**Crystals of space group P2: computed volume per atom and band gap**

For 7 crystals of space group P2, volume per atom and band gap were calculated with PBEsol in the unnamed code. The table sums up what came out.

| crystal | volume per atom (Å³) | band gap (eV) |
|---|---|---|
| MgHfTa2O8 | 11.514 | 4.0 |
| MgZrTa2O8 | 11.565 | 3.9 |
| MgTiTa2O8 | 10.928 | 2.8 |
| Cu2AgPt | 13.697 | 0.0 |
| HfMn3Fe3Si6 | 12.143 | 0.0 |
| TaNbTe4Se4 | 25.333 | 0.0 |
| Sn2Pb | 28.359 | 0.0 |

Sorting by volume per atom mostly sorts by band gap in reverse: crystals with a larger volume per atom generally show a smaller band gap. MgHfTa2O8 and MgTiTa2O8 are a case where it does not hold. MgHfTa2O8 has 11.514 Å³ for volume per atom and MgTiTa2O8 has 10.928 Å³, yet the band gap of MgHfTa2O8 is larger, at 4.0 eV against 2.8 eV. Moving down the group along MgTiTa2O8 10.928 Å³, MgZrTa2O8 11.565 Å³, MgHfTa2O8 11.514 Å³ gives no steady trend in the volume per atom. The largest volume per atom in the table belongs to Sn2Pb, at 28.359 Å³, and the smallest to MgTiTa2O8, at 10.928 Å³. Expect the PBEsol band gaps to sit somewhat below measured values, as they usually do.